Crystals of space group Fm-3m that contain carbon, calculated density, density of states near the Fermi level, lattice parameter a and formation energy

For 11 crystals of space group Fm-3m that contain carbon, the table lists density, density of states near the Fermi level, lattice parameter a and formation energy as calculated at the r2SCAN level in the unnamed plane-wave code.

```
crystal    density (g/cm³)  DOS within 0.2 eV of the Fermi level (states/eV per atom)   a (Å)  formation energy (eV/atom)
Sc6In2CN              4.79                                                      0.343  8.9953                     -1.0848
Sc6Al2CN              3.29                                                      0.308  8.9030                     -0.9926
Ti6AlSnC2             5.13                                                      0.682  8.3960                     -0.6925
Zr6AlSnC2             6.37                                                      0.563  9.0776                     -0.6459
Sc6Cr2CN              3.62                                                      0.432  9.0213                     -0.5508
Y6Al2C                4.36                                                      0.671  9.7050                     -0.4193
Y2Sc6CN               3.82                                                      1.770  9.3758                     -0.3674
Mg2Sc6C               2.78                                                      1.001  9.2401                     -0.2678
Nb6AlSnC2             7.49                                                      1.433  8.6389                     -0.2249
In2Ni6C               9.28                                                      0.634  7.5193                     -0.1217
Ni6Cu2C               8.85                                                      0.951  7.1706                      0.0359
```

Y6Al2C has the largest lattice parameter a in the table, at 9.7050 Å, and Ni6Cu2C the smallest, at 7.1706 Å. As a rule, a higher density goes with a smaller lattice parameter a here, with some exceptions. Zr6AlSnC2 and Sc6Al2CN go against this: Zr6AlSnC2 has the higher density of the two (6.37 g/cm³ against 3.29 g/cm³), yet its lattice parameter a is larger (9.0776 Å against 8.9030 Å).